Gathered in the table are 11 sheets that contain platinum, together with their electron affinity, energy above the bulk and band gap as calculated with the unnamed plane-wave code using PBE+D3(BJ).

\begin{tabular}{lrrrr}
\hline
crystal & form & electron affinity (eV) & energy above the bulk (J/m²) & band gap (eV) \\
\hline
PtSe2 & 2 layers & 4.561 & 0.7 & 0.24 \\
Pt3Se4S2 & 2 layers & 4.604 & 0.6 & 0.40 \\
PtS2 & 3 layers & 4.838 & 0.6 & 0.57 \\
TiPtSnSe6 & single layer & 4.827 & 0.5 & 0.48 \\
HfPt2Se6 & single layer & 4.430 & 0.5 & 0.72 \\
HfPt2S6 & 2 layers & 4.847 & 0.5 & 0.98 \\
PtSnS4 & 3 layers & 4.899 & 0.4 & 1.06 \\
PtSnSe4 & single layer & 4.608 & 0.4 & 0.82 \\
Hf4PtSe2S8 & single layer & 4.967 & 0.4 & 0.86 \\
PtSn2Se2S4 & 2 layers & 5.016 & 0.4 & 0.96 \\
PdPtCl4 & 2 layers & 5.227 & 0.4 & 1.07 \\
\hline
\end{tabular}

Taken together, the entries show the band gap growing with the electron affinity in most cases, so that a larger electron affinity mostly goes with a larger band gap. One departure from the trend concerns Pt3Se4S2 and HfPt2Se6. Although the electron affinity of Pt3Se4S2 is larger, at 4.604 eV compared with 4.430 eV, its band gap is smaller, 0.40 eV against 0.72 eV. At one end of the range of electron affinities stands PdPtCl4 with 5.227 eV, at the other HfPt2Se6 with 4.430 eV. Averaged over the 7 crystals that contain selenium, the electron affinity is 4.716 eV, while the other crystals average 4.953 eV. A similar electron affinity does not guarantee a similar band gap: TiPtSnSe6 and HfPt2S6, with 4.827 eV and 4.847 eV, have band gaps of 0.48 eV and 0.98 eV.